Crystals of space group P-3m1 that contain platinum: density and volume per atom

Listed below are 9 crystals of space group P-3m1 that contain platinum with their density and volume per atom, as obtained from SevenNet-l3i5 calculations in SevenNet 0.13.0. No calculation is required for the mean atomic mass, which is fixed by the formula.

| crystal | mean atomic mass (u) | density (g/cm³) | volume per atom (Å³) |
|---|---|---|---|
| FePt5 | 171.87 | 19.23 | 14.845 |
| PtSb2 | 146.20 | 9.43 | 25.748 |
| Pd2Pt | 135.97 | 14.54 | 15.526 |
| MnPtTe2 | 126.30 | 9.31 | 22.524 |
| TlPt2S3 | 115.12 | 8.25 | 23.174 |
| MnPtSe2 | 101.99 | 8.57 | 19.773 |
| Cu5Pt | 85.47 | 11.10 | 12.791 |
| CoPt2Si6 | 68.62 | 7.68 | 14.829 |
| Cs4PtRhF12 | 58.76 | 4.85 | 20.105 |

The density ranges from 4.85 g/cm³ for Cs4PtRhF12 to 19.23 g/cm³ for FePt5. For most crystals in the table, a higher mean atomic mass is accompanied by a higher density.

One deviation is found for MnPtTe2 and Cu5Pt. The mean atomic mass is 126.30 u for MnPtTe2 and 85.47 u for Cu5Pt, while the density is 9.31 g/cm³ and 11.10 g/cm³, so the density of MnPtTe2 is lower despite its higher mean atomic mass. The lower density of MnPtTe2 compared with Cu5Pt is explained by its volume per atom, 22.524 Å³ against 12.791 Å³, which outweighs its heavier atoms.